Calculated volume per atom, density and formation energy of crystals that contain selenium

The table lists the volume per atom, density and formation energy of 10 crystals that contain selenium, calculated with rev-vdW-DF2 in CP2K. The formula alone fixes the mean atomic mass, so it is not a result of the calculations.

| crystal | structure | volume per atom (Å³) | density (g/cm³) | mean atomic mass (u) | formation energy (eV/atom) |
|---|---|---|---|---|---|
| Nb2WMoSe8 | Pmm2 | 21.67 | 7.01 | 91.4 | −0.72 |
| WSnSe4 | Pmn2_1 | 25.34 | 6.75 | 103.1 | −0.26 |
| BaSe3 | P4/mbm | 27.78 | 5.59 | 93.6 | −1.06 |
| Hf2WMoSe8 | Pmm2 | 22.88 | 7.67 | 105.7 | −0.80 |
| ReSeS | P-6m2 | 18.87 | 8.72 | 99.1 | −0.25 |
| Mo4TeSe4S3 | Pm | 20.56 | 6.21 | 77.0 | −0.72 |
| ReW3Se8 | Pmm2 | 20.93 | 9.06 | 114.1 | −0.41 |
| HfPtTe2Se2 | P2/m | 26.17 | 8.32 | 131.1 | −0.67 |
| HfPt3Te4Se4 | P3m1 | 25.15 | 8.75 | 132.5 | −0.46 |
| ZrTaSe2 | P-6m2 | 21.72 | 8.22 | 107.5 | −0.54 |

- The density ranges from 5.59 g/cm³ for BaSe3 to 9.06 g/cm³ for ReW3Se8.
- As a tendency, the density is higher where the mean atomic mass is higher.
- Hf2WMoSe8 and ReSeS go against it. Although the mean atomic mass of Hf2WMoSe8 (105.7 u) is higher than that of ReSeS (99.1 u), its density (7.67 g/cm³) is lower than the 8.72 g/cm³ of ReSeS.
- Although Hf2WMoSe8 has heavier atoms than ReSeS, its volume per atom is 22.88 Å³ against 18.87 Å³. As density is mean atomic mass over volume per atom, this makes Hf2WMoSe8 the less dense.